**The density of states near the Fermi level, density and mean nearest-neighbour distance of crystals that contain lithium from calculation**

Here we turn to 8 crystals that contain lithium. Their density of states near the Fermi level, density and mean nearest-neighbour distance, as listed in the table, come from calculations with PBEsol performed in Quantum ESPRESSO.

| crystal | DOS within 0.2 eV of the Fermi level (states/eV per atom) | density (g/cm³) | mean nearest-neighbour distance (Å) |
|---|---|---|---|
| Li2Br3 (R-3c) | 1.03 | 3.790 | 2.581 |
| LiPd (CsCl type) | 0.34 | 7.411 | 2.546 |
| LiInSe (P4/mmm) | 0.34 | 4.554 | 2.636 |
| Li2Sn2C3 (R3m) | 0.33 | 4.918 | 2.159 |
| LiCdAu6 (P4/mmm) | 0.31 | 16.208 | 2.828 |
| LiInPt2 (P4/mmm) | 0.30 | 13.992 | 2.750 |
| LiTa2InN4 (I-4m2) | 0.28 | 10.661 | 2.173 |
| LiAu (CsCl type) | 0.25 | 11.868 | 2.646 |

Of the crystals listed, Li2Br3 has the highest density of states near the Fermi level, at 1.03 states/eV per atom, and LiAu the lowest, at 0.25 states/eV per atom. The table shows a general tendency for the density to decrease with increasing density of states near the Fermi level, even if individual crystals depart from it. The tendency is not without exceptions. Thus LiCdAu6 has a higher density of states near the Fermi level than LiTa2InN4 (0.31 states/eV per atom against 0.28 states/eV per atom), yet its density is higher: 16.208 g/cm³ compared with 10.661 g/cm³.